## Results for point defects in crystals that contain phosphorus: maximum shift of a host atom and outward shift of the neighbours

Calculations with PET-OMAD-S, carried out in UPET, gave the maximum shift of a host atom and outward shift of the neighbours of 8 point defects in crystals that contain phosphorus shown in the table.

```
crystal    crystal structure                                             defect  max. shift of a host atom (Å)  mean outward shift of neighbours (Å)
AlGa2As2P              I-4m2                       Al vacancy, cell of 29 atoms                          0.316                                −0.310
AlInP2                Pmc2_1                       Al vacancy, cell of 31 atoms                          0.358                                −0.216
Ga8SbAs6P               Pmm2   P-on-As antisite (site 3 of 3), cell of 32 atoms                          0.074                                −0.073
TaNbP2                    Cm         Ta vacancy (site 1 of 2), cell of 23 atoms                          0.062                                −0.034
Ni2P                   P-62m  P-on-Ni antisite (11-fold site), cell of 27 atoms                          0.268                                 0.035
CuSnPF                P4/mmm                       Cu vacancy, cell of 31 atoms                          0.135                                 0.060
LiCu2P2               I4/mmm                 Cu-on-P antisite, cell of 25 atoms                          0.132                                 0.070
AlBP2                   P3m1          P vacancy (site 5 of 6), cell of 47 atoms                          0.333                                 0.333
```

The largest maximum shift of a host atom in the set belonged to the Al vacancy in AlInP2, at 0.358 Å, while the Ta vacancy in TaNbP2 had the smallest maximum shift of a host atom, at 0.062 Å. The outward shift of the neighbours and the maximum shift of a host atom did not show any consistent trend with respect to each other in this set. Grouping the crystals showed that the 3 that contain aluminium had an average maximum shift of a host atom of 0.336 Å, while the remaining ones had an average of 0.134 Å.